# Defect formation energy, maximum atomic spin moment and maximum shift of a host atom of point defects in crystals that contain aluminium, calculated values

For 6 point defects in crystals that contain aluminium, the defect formation energy, maximum atomic spin moment and maximum shift of a host atom given below were calculated at the PBEsol level using Quantum ESPRESSO.

| crystal | crystal structure | defect | defect formation energy (eV) | max. spin moment of an atom (μB) | max. shift of a host atom (Å) |
|---|---|---|---|---|---|
| Sc2AlGaO6 | R3 | Sc vacancy (site 2 of 2), cell of 39 atoms | 12.799 | 0.346 | 0.2 |
| Al4GeO8 | C2/m | Al vacancy (4-fold site), cell of 25 atoms | 12.235 | 0.538 | 0.2 |
| AlInO3 | P6_3/mmc | In interstitial, cell of 31 atoms | 6.657 | 0.088 | 1.2 |
| AlFeCo2 | Heusler | Fe vacancy, cell of 31 atoms | 2.665 | 2.729 | 0.0 |
| Al4Co3Ir | P4/mmm | Al-on-Co antisite (site 3 of 3), cell of 32 atoms | 1.725 | 0.122 | 0.1 |
| VAlFe2 | Heusler | V-on-Fe antisite, cell of 32 atoms | 1.373 | 1.179 | 0.1 |

Maximum atomic spin moment and maximum shift of a host atom broadly run against each other in this set, with a larger maximum atomic spin moment usually matched by a smaller maximum shift of a host atom. The tendency does not hold for the Al vacancy in Al4GeO8 compared with the Al-on-Co antisite in Al4Co3Ir. Although the maximum atomic spin moment of the Al vacancy in Al4GeO8 is larger, 0.538 μB as opposed to 0.122 μB, its maximum shift of a host atom of 0.2 Å is larger than the 0.1 Å of the Al-on-Co antisite in Al4Co3Ir. Of all entries, the maximum shift of a host atom is largest for the In interstitial in AlInO3, at 1.2 Å, and smallest for the Fe vacancy in AlFeCo2, at 0.0 Å. For the 3 crystals that contain oxygen, the maximum shift of a host atom averages 0.5 Å. The remaining crystals average 0.1 Å. The defects considered are neutral. Their energies are given for exchange of atoms with the pure elements.